We calculate the effective electron mass and minimum direct gap of 10 crystals of three elements with PBE+D3 in PySCF, and the following table reports the results. We take the crystal structures from relaxations carried out beforehand with PBE+D3(BJ). The column of mean atomic masses follows from the formulas and owes nothing to the calculations.

| crystal | structure | mean atomic mass (u) | electron mass (mₑ) | minimum direct gap (eV) |
|---|---|---|---|---|
| SnPb3I8 | P2/m | 146.3 | 0.32 | 2.0 |
| LiAsO2 | P4mm | 28.5 | 0.45 | 1.5 |
| Ga4SeS3 | P3m1 | 56.8 | 0.18 | 1.3 |
| GaInS2 | Pm | 62.2 | 0.18 | 1.0 |
| GaInS2 | P-6m2 | 62.2 | 0.16 | 1.0 |
| HgSnS3 | R-3 | 83.1 | 0.08 | 0.6 |
| In2SeS | P6_3mc | 85.2 | 0.10 | 0.5 |
| In2SeS | P-3m1 | 85.2 | 0.10 | 0.5 |
| Bi3SbS6 | R3m | 94.1 | 0.22 | 0.5 |
| In4Se3S | Cm | 91.0 | 0.08 | 0.4 |

The effective electron mass and the minimum direct gap largely move together: where the effective electron mass is larger, the minimum direct gap is usually larger too. Bi3SbS6 and GaInS2 (P-6m2) depart from the trend. With an effective electron mass of 0.22 mₑ, Bi3SbS6 exceeds GaInS2 (P-6m2) (0.16 mₑ), yet the minimum direct gap of Bi3SbS6, 0.5 eV, is smaller than that of GaInS2 (P-6m2), 1.0 eV. Likewise, In2SeS (P6_3mc) reaches a larger effective electron mass than HgSnS3 (0.10 mₑ versus 0.08 mₑ) and still has a smaller minimum direct gap, with 0.5 eV against 0.6 eV. A mean effective electron mass of 0.12 mₑ characterizes the 5 crystals that contain indium, compared with 0.25 mₑ for the others.